This table holds transverse speed of sound and lattice thermal conductivity at 300 K for 7 crystals of two elements. The values come from PET-OMAD-S calculations in UPET.

```
crystal  structure  transverse speed of sound (km/s)  lattice thermal conductivity at 300 K (W/(m K))
AlP       wurtzite                              4.14                                               73
Ge11Sn3        R3m                              2.33                                               11
GeO2        rutile                              4.56                                               40
SiGe2     I4_1/amd                              3.12                                               47
NaF      rock salt                              3.36                                               13
CaS      rock salt                              3.87                                               24
GeTe           R3m                              2.08                                                6
```

GeO2 has the highest transverse speed of sound in the table (4.56 km/s), and GeTe has the lowest (2.08 km/s). The lattice thermal conductivity at 300 K tends to be higher where the transverse speed of sound is higher. CaS runs against this: its transverse speed of sound is higher than that of SiGe2 (3.87 km/s against 3.12 km/s), but its lattice thermal conductivity at 300 K is lower (24 W/(m K) against 47 W/(m K)). The 4 crystals that contain germanium have a mean transverse speed of sound of 3.02 km/s, the others one of 3.79 km/s.